### Computed density of states near the Fermi level, distance to the site's neighbours and change in volume per atom of point defects in crystals that contain aluminium

I calculated density of states near the Fermi level, distance to the site's neighbours and change in volume per atom for 12 point defects in crystals that contain aluminium with r2SCAN+D3(BJ), using the unnamed code. The results are collected in the table below.

| crystal | crystal structure | defect | DOS within 0.4 eV of the Fermi level (states/eV per atom) | mean distance to neighbours (Å) | change in volume (%) |
|---|---|---|---|---|---|
| AlP | NiAs type | Ge-doped, cell of 48 atoms | 0.17 | 2.5787 | 0.76 |
| ScAl2 | cubic Laves | 12.5% Hf | 0.46 | 3.1273 | -0.73 |
| ThAl2Au2 | P4/nmm | Ag-doped, cell of 30 atoms | 0.37 | 2.5650 | 0.17 |
| La3AlO | Pm-3m | S-doped, cell of 40 atoms | 0.65 | 2.6842 | 3.56 |
| AlCuSnO4 | Imma | 12.5% N | 0.17 | 1.8607 | -0.07 |
| AlMoB | Cmcm | 5.56% W | 0.20 | 2.3422 | -0.01 |
| TiNbAl6 | C2/m | Ga-doped, cell of 24 atoms | 0.30 | 2.7985 | -0.23 |
| ScAl3 | Cu3Au type | 25% Ti | 0.29 | 2.8213 | -2.58 |
| Al4Cu15 | P4/mmm | 25% Zn | 0.28 | 2.5504 | -0.32 |
| TaAl4Ir5 | P4/mmm | Nb-doped, cell of 40 atoms | 0.19 | 2.8544 | 0.03 |
| Al3Ru2 | I4/mmm | Cd-doped, cell of 45 atoms | 0.30 | 2.8035 | 1.01 |
| LaAl3Ag | I4mm | Sn-doped, cell of 45 atoms | 0.27 | 2.7762 | 0.80 |

The largest value of change in volume per atom in this set, 3.56 %, is that of S-doped La3AlO. The smallest, -2.58 %, is that of ScAl3 with 25% Ti. In this table, knowing the distance to the site's neighbours of a crystal tells me little about its change in volume per atom. I obtain almost equal distances to the site's neighbours for ScAl3 with 25% Ti and Cd-doped Al3Ru2, 2.8213 Å and 2.8035 Å, yet a change in volume per atom of -2.58 % for ScAl3 with 25% Ti and 1.01 % for Cd-doped Al3Ru2.